Here we collect 6 crystals of space group R3m that contain iridium. For each, the mean nearest-neighbour distance and lattice parameter c were calculated with PBEsol, using GPAW.

```
crystal     mean nearest-neighbour distance (Å)  c (Å)
Ga2Cd4AgIr                               2.7044  28.49
Al2Cd4AgIr                               2.6873  27.81
LaCe2Ir9                                 2.7361  26.35
La2CeIr9                                 2.7378  26.29
In2Cd4AgIr                               2.8462  23.29
Zn2AuIrGe2                               2.5258  20.83
```

In this table, the lattice parameter c and the mean nearest-neighbour distance show no clear relation to each other. The lattice parameter c ranges from 20.83 Å for Zn2AuIrGe2 up to 28.49 Å for Ga2Cd4AgIr.